Calculations with PET-MAD-S 1.6 in UPET gave the change in volume per atom and distance to the site's neighbours of 15 point defects in crystals that contain phosphorus shown in the table.

```json
[
  {"crystal": "B3PN2", "crystal structure": "Cm", "defect": "Al-doped, cell of 36 atoms", "change in volume (%)": 3.84, "mean distance to neighbours (Å)": 1.74},
  {"crystal": "Ga2In2AsP3", "crystal structure": "Pm", "defect": "12.5% Cd", "change in volume (%)": 1.31, "mean distance to neighbours (Å)": 2.56},
  {"crystal": "ZrRuP", "crystal structure": "Pnma", "defect": "As-doped, cell of 24 atoms", "change in volume (%)": 0.80, "mean distance to neighbours (Å)": 2.66},
  {"crystal": "Nb2AsP", "crystal structure": "Pc", "defect": "Hf-doped, cell of 32 atoms", "change in volume (%)": 0.64, "mean distance to neighbours (Å)": 2.63},
  {"crystal": "Ga3SbAsP", "crystal structure": "P3m1", "defect": "Te-doped, cell of 24 atoms", "change in volume (%)": 0.61, "mean distance to neighbours (Å)": 2.69},
  {"crystal": "Mg4P2Se", "crystal structure": "P4/mmm", "defect": "Ag-doped, cell of 28 atoms", "change in volume (%)": 0.19, "mean distance to neighbours (Å)": 2.75},
  {"crystal": "Ga2PN", "crystal structure": "R3m", "defect": "S-doped, cell of 28 atoms", "change in volume (%)": -0.06, "mean distance to neighbours (Å)": 2.34},
  {"crystal": "GaInP2", "crystal structure": "P3m1", "defect": "12.5% Cd", "change in volume (%)": -0.10, "mean distance to neighbours (Å)": 2.51},
  {"crystal": "AlGa3P4", "crystal structure": "P-4m2", "defect": "16.7% Zn", "change in volume (%)": -0.10, "mean distance to neighbours (Å)": 2.34},
  {"crystal": "Pb2PF", "crystal structure": "R-3m", "defect": "25% S", "change in volume (%)": -0.10, "mean distance to neighbours (Å)": 2.94},
  {"crystal": "Nb2Cd3P4", "crystal structure": "P-43m", "defect": "Mg-doped, cell of 36 atoms", "change in volume (%)": -0.20, "mean distance to neighbours (Å)": 2.51},
  {"crystal": "Al6SbAs4P", "crystal structure": "P3m1", "defect": "S-doped, cell of 48 atoms", "change in volume (%)": -0.32, "mean distance to neighbours (Å)": 2.49},
  {"crystal": "ScP", "crystal structure": "rock salt", "defect": "12.5% Zr", "change in volume (%)": -0.46, "mean distance to neighbours (Å)": 2.66},
  {"crystal": "Al2Ga3As2P3", "crystal structure": "R3m", "defect": "Si-doped, cell of 30 atoms", "change in volume (%)": -0.53, "mean distance to neighbours (Å)": 2.37},
  {"crystal": "Ti2PBr", "crystal structure": "P-6m2", "defect": "11.1% S", "change in volume (%)": -1.92, "mean distance to neighbours (Å)": 2.64}
]
```

The values of change in volume per atom give no clear indication of distance to the site's neighbours here. The largest distance to the site's neighbours in the table is that of Pb2PF with 25% S (2.94 Å), the smallest that of Al-doped B3PN2 (1.74 Å).